For 7 films with (010) faces, I calculated the minimum direct gap and electron affinity with PBEsol in SIESTA, and the results are in the table below. The crystal structures were relaxed with LDA before these calculations.

| crystal | crystal structure | film | minimum direct gap (eV) | electron affinity (eV) |
|---|---|---|---|---|
| YTaO4(010) | P2/c | 5.4 Å | 4.728 | 2.766 |
| AlGa4As5(010) | Cm | 6.0 Å | 0.690 | 4.886 |
| Sc2GeTe3Se(010) | Imm2 | 8.6 Å | 0.661 | 4.073 |
| LaYSc2O6(010) | Cm | 6.8 Å | 3.071 | 1.192 |
| Si2GeN4(010) | P2_1/m | 4.4 Å | 0.726 | 5.176 |
| Pb2SeS(010) | C2/m | 8.4 Å | 1.192 | 3.411 |
| MgZn2S3(010) | Cc | 17.2 Å | 2.902 | 3.011 |

In terms of minimum direct gap, the range runs from 0.661 eV for Sc2GeTe3Se(010) up to 4.728 eV for YTaO4(010). On the whole, the minimum direct gap falls as the electron affinity rises in this table. Si2GeN4(010) doesn't follow this. Its electron affinity is larger than that of Sc2GeTe3Se(010) (5.176 eV against 4.073 eV), yet its minimum direct gap, 0.726 eV, is larger than the 0.661 eV of Sc2GeTe3Se(010).